For 8 crystals of space group P-6m2 that contain arsenic, the lattice parameter a and density of states near the Fermi level were calculated with rev-vdW-DF2 using CP2K. The results are given in the table below.

```json
[
  {"crystal": "TaSbAs2F2", "a (Å)": 3.122, "DOS within 0.2 eV of the Fermi level (states/eV per atom)": 0.281},
  {"crystal": "NbSbAs2F2", "a (Å)": 3.131, "DOS within 0.2 eV of the Fermi level (states/eV per atom)": 0.341},
  {"crystal": "VSbAs2F2", "a (Å)": 3.071, "DOS within 0.2 eV of the Fermi level (states/eV per atom)": 0.544},
  {"crystal": "BaPdAs", "a (Å)": 4.409, "DOS within 0.2 eV of the Fermi level (states/eV per atom)": 0.668},
  {"crystal": "ReAsF", "a (Å)": 2.848, "DOS within 0.2 eV of the Fermi level (states/eV per atom)": 0.749},
  {"crystal": "WAsBr", "a (Å)": 3.161, "DOS within 0.2 eV of the Fermi level (states/eV per atom)": 0.752},
  {"crystal": "WAsF", "a (Å)": 2.880, "DOS within 0.2 eV of the Fermi level (states/eV per atom)": 0.916},
  {"crystal": "WMoAs2I2", "a (Å)": 3.484, "DOS within 0.2 eV of the Fermi level (states/eV per atom)": 1.131}
]
```

Of the crystals in the table, BaPdAs had the largest lattice parameter a (4.409 Å) and ReAsF the smallest lattice parameter a (2.848 Å). The density of states near the Fermi level and the lattice parameter a did not show any consistent trend with respect to each other in this set. Replacing one element by the next one down its group did not shift the lattice parameter a in a consistent direction: VSbAs2F2 3.071 Å, NbSbAs2F2 3.131 Å, TaSbAs2F2 3.122 Å. Grouping the crystals showed that the 5 that contain fluorine had an average lattice parameter a of 3.010 Å, while the remaining ones had an average of 3.685 Å.